### Computed values for crystals of space group I-4: volume per atom and density

Calculated volume per atom and density are given for 7 crystals of space group I-4. The calculations were done with PET-OMAD-S in UPET 0.3.1. The mean atomic mass is fixed by the formula. It is not obtained from the calculations.

```
crystal      volume per atom (Å³)  density (g/cm³)  mean atomic mass (u)
Al5AsP4                    20.911             2.65                  33.4
Na2CuPS4                   20.417             2.73                  33.6
ZrSiGe2N4                  13.907             4.79                  40.1
Sr2WMoO8                   14.391             5.61                  48.6
ZnCuAgSiSe4                22.107             5.45                  72.6
ZnCu2GeSe4                 21.374             5.64                  72.6
CdCu2SnSe4                 23.973             5.84                  84.3
```

The volume per atom ranges from 13.907 Å³ for ZrSiGe2N4 to 23.973 Å³ for CdCu2SnSe4. The volume per atom and the mean atomic mass tend to rise together. A larger volume per atom is mostly found with a higher mean atomic mass. One exception is Al5AsP4 compared with ZrSiGe2N4: Al5AsP4 has the larger volume per atom of the two (20.911 Å³ against 13.907 Å³), yet its mean atomic mass is lower (33.4 u against 40.1 u). If only the 4 crystals that contain copper are taken, the mean volume per atom is 21.968 Å³. For the others, the mean is 16.403 Å³.